We calculated the maximum atomic spin moment and volume per atom of 12 crystals that contain cobalt with PBE, using VASP 6.6.1, and the results are collected in the following table. The values of the mean atomic mass derive from the formula of each crystal, not from the calculations.

| crystal | mean atomic mass (u) | max. spin moment of an atom (μB) | volume per atom (Å³) |
|---|---|---|---|
| Ti4CoBi2 (I4/mcm) | 95.48 | 0.00 | 19.55 |
| CoPd (C2/m) | 82.68 | 1.93 | 13.30 |
| ZrTaV2Co2 (Amm2) | 81.99 | 0.00 | 14.47 |
| Co3Cu7Sb3 (P6_3) | 75.92 | 0.25 | 13.86 |
| Co3Ni2Ru (P-3m1) | 65.88 | 1.72 | 11.53 |
| Co10Ge6B (P-31m) | 60.94 | 0.64 | 11.65 |
| MnFe2Co (P2/m) | 56.39 | 2.27 | 11.38 |
| Sc2Co2Ni (Cmce) | 53.29 | 0.61 | 15.11 |
| Al2CoCu2 (R3m) | 48.00 | 1.02 | 13.16 |
| Co2NiB (Pnma) | 46.84 | 1.19 | 9.36 |
| Sc2HfCoB4 (C2/m) | 46.32 | 0.00 | 12.72 |
| ZnCoO2 (R-3m) | 39.08 | 2.56 | 9.86 |

Crystals with a larger maximum atomic spin moment tend to have a smaller volume per atom. An exception is CoPd: its maximum atomic spin moment (1.93 μB) is larger than that of Co10Ge6B (0.64 μB), yet its volume per atom (13.30 Å³) is larger than that of Co10Ge6B (11.65 Å³). The trend is also broken by Sc2Co2Ni relative to Sc2HfCoB4: despite a larger maximum atomic spin moment (0.61 μB versus 0.00 μB), Sc2Co2Ni shows a volume per atom of 15.11 Å³, which is larger than the 12.72 Å³ of Sc2HfCoB4.